Crystals that contain oxygen: density and minimum direct gap

The density and minimum direct gap listed here for 10 crystals that contain oxygen are calculated values (rSCAN, GPAW).

```
crystal,structure,density (g/cm³),minimum direct gap (eV)
LuGaO3,P6_3/mmc,8.1,3.1
GaInO3,P6_3/mmc,6.6,2.3
BaZrO3,cubic perovskite,6.2,3.9
Cu2O,Pn-3m,6.1,0.8
SnSiO4,Cmmm,5.9,3.1
YGaO3,P6_3/mmc,5.5,3.4
KNbO3,R3m,4.6,4.0
YInSi2O7,C2,4.5,4.4
MgO,CsCl type,3.7,4.5
NaLi7O4,P-43m,2.1,5.2
```

No crystal in the table exceeds NaLi7O4 in minimum direct gap (5.2 eV), and none falls below Cu2O (0.8 eV). Crystals with a larger minimum direct gap tend to have a lower density. An exception: LuGaO3 has a larger minimum direct gap than Cu2O (3.1 eV against 0.8 eV), yet its density is higher (8.1 g/cm³ against 6.1 g/cm³). Likewise, BaZrO3 has a larger minimum direct gap than SnSiO4 (3.9 eV vs. 3.1 eV), while its density is higher (6.2 g/cm³ vs. 5.9 g/cm³).